# Substitution energy, maximum gap near the Fermi level, distance to the site's neighbours and change in volume per atom in a set of tellurium-doped crystals that contain oxygen

This section reports calculated values of the substitution energy, maximum gap near the Fermi level, distance to the site's neighbours and change in volume per atom for 12 tellurium-doped crystals that contain oxygen. All calculations were carried out in the unnamed plane-wave code at the r2SCAN level.

| crystal | crystal structure | defect | substitution energy (eV) | max. gap near the Fermi level (eV) | mean distance to neighbours (Å) | change in volume (%) |
|---|---|---|---|---|---|---|
| SnO2 | Pa-3 | Te-doped, cell of 24 atoms | 3.35 | 1.90 | 2.1673 | 2.3 |
| Na3ClO | Pm-3m | Te-doped, cell of 40 atoms | 2.95 | 2.58 | 3.1824 | 2.2 |
| In2Ge2O7 | Fd-3m | Te-doped, cell of 44 atoms | 8.11 | 0.36 | 2.4360 | 6.6 |
| Cu2O | Pn-3m | Te-doped, cell of 24 atoms | 1.20 | 0.43 | 2.2073 | 5.0 |
| HfO2 | P4_2/nmc | Te-doped, cell of 48 atoms | 9.42 | 3.81 | 2.1503 | 0.8 |
| ZnO | wurtzite | Te-doped, cell of 36 atoms | 4.74 | 1.05 | 2.3359 | 3.5 |
| SrTiO3 | I4/mcm | Te-doped, cell of 40 atoms | 8.99 | 1.09 | 2.1011 | 3.0 |
| NiO | R-3m | Te-doped, cell of 28 atoms | 6.16 | 0.62 | 2.3563 | 5.6 |
| BiFeO3 | R3c | Te-doped, cell of 40 atoms | 4.08 | 1.01 | 2.1478 | 3.5 |
| ThSeO | P4/nmm | Te-doped, cell of 24 atoms | 1.30 | 1.13 | 3.3326 | 2.0 |
| WO3 | P4/ncc | Te-doped, cell of 32 atoms | 6.26 | 1.37 | 1.8909 | -1.4 |
| Bi2SeO2 | I4/mmm | Te-doped, cell of 25 atoms | 0.59 | 0.69 | 3.5941 | 2.0 |

Among the entries, Te-doped HfO2 has the largest maximum gap near the Fermi level, at 3.81 eV, and Te-doped In2Ge2O7 has the smallest maximum gap near the Fermi level, at 0.36 eV. The data suggest an inverse link between change in volume per atom and maximum gap near the Fermi level, in the sense that a smaller maximum gap near the Fermi level is mostly found together with a larger change in volume per atom. Against this tendency, Te-doped SrTiO3 has a larger change in volume per atom than Te-doped Bi2SeO2 (3.0 % and 2.0 %) but a larger maximum gap near the Fermi level (1.09 eV and 0.69 eV). The comparison between Te-doped SnO2 and Te-doped ThSeO yields an additional exception, since Te-doped SnO2 combines the larger change in volume per atom (2.3 % versus 2.0 %) with a maximum gap near the Fermi level that is larger than that of Te-doped ThSeO (1.90 eV versus 1.13 eV). Each defect is taken as neutral. The energies assume that atoms are exchanged with the pure elements.